**Computed lattice parameter a, formation energy and band gap for crystals of space group I4/mmm that contain copper**

Here we look at 6 crystals of space group I4/mmm that contain copper. For each one, AM05 calculations in SIESTA gave the lattice parameter a, formation energy and band gap shown in the table.

```
crystal	a (Å)	formation energy (eV/atom)	band gap (eV)
CaCu2S2	3.640	-0.883	1.02
SrCu2S2	3.757	-0.955	0.96
InCu2	3.150	0.054	0.00
CsLi2CuO2	4.194	-1.240	2.28
Al3Cu	3.881	-0.038	0.00
Cu2PbS2	3.710	-0.247	0.16
```

In most cases a crystal with a larger band gap than another has a lower formation energy. SrCu2S2 and CaCu2S2 break the rule: CaCu2S2 has a larger band gap (1.02 eV against 0.96 eV) and still a higher formation energy (-0.883 eV/atom against -0.955 eV/atom).